Listed below are 13 point defects in crystals that contain selenium together with their defect formation energy and maximum gap near the Fermi level. These values were obtained from calculations with r2SCAN+D3(BJ) performed in GPAW.

```
crystal    crystal structure                                                defect  defect formation energy (eV)  max. gap near the Fermi level (eV)
Sb2Te2Se                  Cm                      O interstitial, cell of 31 atoms                         -0.82                                 0.4
GeSnSe3S                P3m1                   Sn-on-Ge antisite, cell of 24 atoms                         -0.73                                 0.4
WMoSe4                  Pmmn                    W-on-Mo antisite, cell of 24 atoms                          0.40                                 1.0
WMo3SeS7                  Cm      Se-on-S antisite (site 7 of 7), cell of 24 atoms                          0.54                                 1.0
W2SeS3                 P-3m1      Se-on-S antisite (site 2 of 3), cell of 36 atoms                          0.56                                 0.9
InSe                     R3m            Se vacancy (site 2 of 2), cell of 27 atoms                          1.30                                 0.9
PtSnSe2S2               P2/m                   Pt-on-Se antisite, cell of 24 atoms                          1.50                                 1.0
Sb4Te5Se                C2/m  Sb vacancy (next to 1 Se and 5 Te), cell of 29 atoms                          1.61                                 0.3
BiSeI                   Pnma                           I vacancy, cell of 23 atoms                          2.47                                 1.3
W2Se3S                 P-6m2            Se vacancy (site 1 of 3), cell of 35 atoms                          3.10                                 0.6
WMo3Se2S6               Pmm2    S vacancy (next to 1 Mo and 2 W), cell of 23 atoms                          3.66                                 0.3
Mo4Se5S3                  Cm     Se-on-Mo antisite (site 4 of 4), cell of 24 atoms                          5.92                                 0.5
ZrSe2              CdI2 type                          Zr vacancy, cell of 26 atoms                          6.86                                 0.8
```

The values in the table gave no indication that the maximum gap near the Fermi level depended on the defect formation energy in a systematic way. Only neutral defects were considered, and the pure elements served as the reservoir for exchanged atoms.